**Calculated band gaps across crystals of space group C2/c that contain oxygen**

For 11 crystals of space group C2/c that contain oxygen, the band gaps listed here were calculated with r2SCAN, using VASP 6.6.1. Prior to the calculations, PBEsol was used to relax the crystal structures. Unlike the other columns, the mean atomic mass comes from the formula, not from the calculations.

```
crystal    mean atomic mass (u)  band gap (eV)
InAgO                      79.6           0.00
LiTaGeO5                   42.6           4.34
MgGeO3                     29.0           3.34
LaB3O6                     26.7           5.70
Zn2Te3O8                   49.4           3.69
NaAlSi2O6                  20.2           6.23
GeO2                       34.9           3.52
LiAlSi2O6                  18.6           6.36
InCuO                      64.8           0.00
Ta2O5                      63.1           3.58
Zr3HfO8                    48.3           4.69
```

Broadly, the mean atomic mass and the band gap move in opposite directions, with some exceptions. One exception is Zn2Te3O8: its mean atomic mass is higher than that of MgGeO3 (49.4 u against 29.0 u), yet its band gap, 3.69 eV, is larger than that of MgGeO3, 3.34 eV.